### Crystals that contain copper: Fermi velocity and mean nearest-neighbour distance

Listed below are the Fermi velocity and mean nearest-neighbour distance of 13 crystals that contain copper. All values were obtained from vdW-DF-C09 calculations in SIESTA.

```
crystal	structure	mean Fermi velocity (×10⁵ m/s)	mean nearest-neighbour distance (Å)
InCuAu2	P4/mmm	12.106	2.848
InCu2Ag	F-43m	13.069	2.702
InCu	Imma	10.828	2.612
CuRu	Cmmm	3.519	2.556
MnAlCu2	Heusler	7.346	2.528
Al2Cu	P4/mmm	10.168	2.512
CoCu3	P4/mmm	2.963	2.453
Co2NiCu	Pmm2	2.477	2.450
CoCuPdSn	P3m1	1.575	2.437
NiCu	Cmmm	3.251	2.419
CoCu	Cmmm	3.102	2.404
CdCuO2	P4/mmm	5.872	2.060
CuO	wurtzite	2.461	1.903
```

In general, the Fermi velocity is higher where the mean nearest-neighbour distance is larger. CoCu3 and CdCuO2 do not follow this trend. CoCu3 has the larger mean nearest-neighbour distance (2.453 Å against 2.060 Å), but its Fermi velocity is lower (2.963 ×10⁵ m/s against 5.872 ×10⁵ m/s). A further exception is CuRu: its mean nearest-neighbour distance of 2.556 Å is larger than that of Al2Cu (2.512 Å), yet its Fermi velocity of 3.519 ×10⁵ m/s is lower than that of Al2Cu (10.168 ×10⁵ m/s). The mean nearest-neighbour distance ranges from 1.903 Å for CuO to 2.848 Å for InCuAu2.